This exercise uses calculated data for 10 crystals of space group P3m1 that contain tellurium. The table gives effective hole masses, obtained with GLLB-SC in GPAW. The crystal structures were relaxed beforehand with rev-vdW-DF2. Note on the mass column: it comes from the formula alone, not from the calculations.

| crystal | mean atomic mass (u) | hole mass (mₑ) |
|---|---|---|
| Mo2Te3S | 101.1 | 1.29 |
| WMo3Te3Se5 | 104.1 | 1.40 |
| YGe2SbTe5 | 110.4 | 0.17 |
| Y2GeSb2Te7 | 115.6 | 0.31 |
| W2Mo2Te5Se3 | 119.5 | 0.71 |
| GeBiSb3Te7 | 128.3 | 0.05 |
| ZnPbTe2 | 131.9 | 0.74 |
| SnBi2Sb2Te7 | 139.4 | 0.07 |
| GeBi3SbTe7 | 142.9 | 0.10 |
| PbBi2Sb2Te7 | 146.8 | 0.09 |

For WMo3Te3Se5 the effective hole mass is 1.40 mₑ, the largest value in the table. For GeBiSb3Te7 it is 0.05 mₑ, the smallest value. There is a general trend between the mean atomic mass and the effective hole mass. It is not strict, but a higher mean atomic mass mostly means a smaller effective hole mass.

An exception to the trend: ZnPbTe2 has a higher mean atomic mass than YGe2SbTe5 (131.9 u against 110.4 u), but a larger effective hole mass (0.74 mₑ against 0.17 mₑ). Likewise, GeBi3SbTe7 does not follow the tendency when set beside GeBiSb3Te7. Its mean atomic mass of 142.9 u is higher than the 128.3 u of GeBiSb3Te7. Its effective hole mass of 0.10 mₑ is nevertheless larger than the 0.05 mₑ of GeBiSb3Te7. Of the crystals in the table, 3 contain molybdenum. Their average effective hole mass is 1.13 mₑ. For the remaining crystals the average is 0.22 mₑ.